# Maximum zone-centre phonon frequency without LO shift and density of crystals of space group Cmmm that contain chlorine

Calculations with PET-OMAD-S in UPET 0.3.1 give the maximum zone-centre phonon frequency without LO shift and density of 7 crystals of space group Cmmm that contain chlorine, collected in the table below. Of all the numbers in the table, only the mean atomic mass is fixed by the formula instead of calculated.

```
crystal      max. phonon at Γ, no LO shift (cm⁻¹)  mean atomic mass (u)  density (g/cm³)
TlBiCl4                                     252.1                 92.53            4.465
Cs2Ge2BrCl5                                 226.0                 66.82            3.820
Rb6BrCl5                                    157.2                 64.16            3.538
Cs2Ca2BrCl5                                 265.2                 60.31            3.182
Cs2Ba2BrCl5                                 225.3                 79.76            3.097
CsAsCl4                                     273.2                 58.27            2.833
Li4BrCl3                                    410.4                 26.75            2.585
```

Looking at maximum zone-centre phonon frequency without LO shift alone, Li4BrCl3 leads with 410.4 cm⁻¹, and Rb6BrCl5 trails with 157.2 cm⁻¹. By and large, the higher the mean atomic mass, the lower the maximum zone-centre phonon frequency without LO shift. The tendency has exceptions, among them TlBiCl4 and Rb6BrCl5. Although the mean atomic mass of TlBiCl4 is higher, at 92.53 u against 64.16 u, its maximum zone-centre phonon frequency without LO shift is higher: 252.1 cm⁻¹ against 157.2 cm⁻¹.